**Calculated densities of states near the Fermi level of crystals with the cubic Laves structure**

Listed below are the densities of states near the Fermi level of 11 crystals with the cubic Laves structure, as calculated with PBE using GPAW 26.7.0. Structural relaxation was carried out with PBEsol before the calculations reported here. The mean atomic mass is given for reference and is derived from the chemical formula alone.

```
crystal  DOS within 0.2 eV of the Fermi level (states/eV per atom)  mean atomic mass (u)
LuRh2                                                        0.587                126.93
Cu2Au                                                        0.325                108.02
HfZn2                                                        1.110                103.08
HfCo2                                                        1.317                 98.79
HfNi2                                                        0.633                 98.63
YRh2                                                         0.557                 98.24
TaFe2                                                        1.281                 97.55
Mg2Hf                                                        1.588                 75.70
TiCo2                                                        1.355                 55.24
CaNi2                                                        0.878                 52.49
MgCu2                                                        0.401                 50.47
```

No clear relation between the density of states near the Fermi level and the mean atomic mass is apparent in this table. When the crystals are divided according to whether they contain hafnium, the mean density of states near the Fermi level is 1.162 states/eV per atom for the 4 that do and 0.769 states/eV per atom for those that do not.